### Surface energy, ionisation energy and electron affinity computed for films with (11-20) faces

We calculated the surface energy, ionisation energy and electron affinity of 11 films with (11-20) faces with PBE, using GPAW 26.7.0. The results are listed below.

```
crystal,crystal structure,film,surface energy (J/m²),ionisation energy (eV),electron affinity (eV)
AlGaSbAs(11-20),R3m,10.6 Å,0.5,4.848,4.3
WO3(11-20),P6/mmm,12.4 Å,1.1,6.192,6.1
NaBiTe2(11-20),R-3m,9.0 Å,0.3,4.893,3.7
Al2AsP(11-20),R3m,4.0 Å,0.6,5.838,3.7
GeTe(11-20),R3m,10.5 Å,0.3,4.870,4.2
SnPbTeSe(11-20),R3m,6.7 Å,0.3,4.480,4.0
CdS(11-20),NiAs type,11.5 Å,0.2,6.155,4.7
HgZnTe2(11-20),P3m1,6.8 Å,0.1,5.355,3.9
InCuO2(11-20),P3m1,5.2 Å,0.6,4.680,4.6
MgZn2CdO4(11-20),P3m1,5.0 Å,0.9,5.692,4.3
AlAgO2(11-20),R-3m,7.3 Å,1.2,5.208,3.8
```

Knowing the electron affinity of a crystal in this table tells little about its ionisation energy. Averaged over the 4 crystals that contain oxygen, the electron affinity is 4.7 eV. For the rest it is 4.1 eV.